Here are 17 crystals that contain bromine, with their band gaps as calculated with r2SCAN using VASP. The structures themselves come from an earlier relaxation with PBE. Mean atomic mass comes straight from the formula rather than from the calculations.

```
crystal              structure  band gap (eV)  mean atomic mass (u)
InCd2SbS4Br2                Cm           1.57                  74.9
CsSnPbBr5                 Fmmm           2.88                 107.3
Cs2InBiBrCl5              I4mm           1.61                  84.7
CdSbS2Br                  C2/m           1.84                  75.6
Sc2PBr2Cl                 Pmmm           0.00                  52.7
KScBr4                    Cmmm           2.81                  67.3
Rb2SnI4Br2                Imm2           0.67                 106.3
CuBr                  wurtzite           0.86                  71.7
TlBr                 rock salt           2.65                 142.1
In2BrCl                 P4/mmm           1.45                  86.2
Mg4As2BrCl                P2/m           1.19                  45.3
K2BrCl                  P4/mmm           4.76                  48.4
InAgBr2                  P-3m1           1.79                  95.6
K2SnBr6                 P4/mnc           1.94                  75.1
Ag6BrClO2               P4/mmm           0.00                  79.5
CsTlBr3       cubic perovskite           0.00                 115.4
Cs2Sn2Br3Cl3             P-4m2           0.97                  84.9
```

Although CsSnPbBr5 and Rb2SnI4Br2 share nearly the same mean atomic mass (107.3 u and 106.3 u), they differ clearly in band gap, with 2.88 eV and 0.67 eV. Set side by side, the mean atomic masses and band gaps in the table do not follow each other in any obvious way. Split the table in two. The 3 crystals that contain potassium average 3.17 eV in band gap, the remainder 1.25 eV.